This entry records Fermi velocity, density of states near the Fermi level and product of resistivity and mean free path of 10 crystals of two elements. The values were calculated with r2SCAN, using VASP 6.6.1. These calculations used structures relaxed previously with PBEsol. The mean atomic mass was derived from the formula alone.

```
crystal           mean Fermi velocity (×10⁵ m/s)  DOS within 0.2 eV of the Fermi level (states/eV per atom)  resistivity × mean free path (×10⁻¹⁶ Ω m²)  mean atomic mass (u)
ZnAu (CsCl type)                            15.9                                                      0.222                                         8.2                131.18
YS (rock salt)                               9.4                                                      0.420                                         9.8                 60.48
TaW (CsCl type)                              7.1                                                      0.692                                         6.1                182.39
AlRh (CsCl type)                             6.1                                                      0.235                                        17.5                 64.95
ZrS (P4/nmm)                                 5.9                                                      0.553                                         8.8                 61.64
TaAl2 (I4/mmm)                               5.3                                                      0.621                                         8.5                 78.30
Ca2N (R-3m)                                  5.1                                                      0.267                                        31.7                 31.39
TiAl2 (I4/mmm)                               5.0                                                      0.459                                        13.1                 33.94
TiS (P4/nmm)                                 3.9                                                      0.783                                         8.6                 39.96
YZn (CsCl type)                              3.8                                                      0.901                                        10.8                 77.14
```

Where the mean atomic mass was higher, the product of resistivity and mean free path was mostly smaller. Against this tendency, AlRh had a higher mean atomic mass than TiS (64.95 u and 39.96 u) but a larger product of resistivity and mean free path (17.5 ×10⁻¹⁶ Ω m² and 8.6 ×10⁻¹⁶ Ω m²).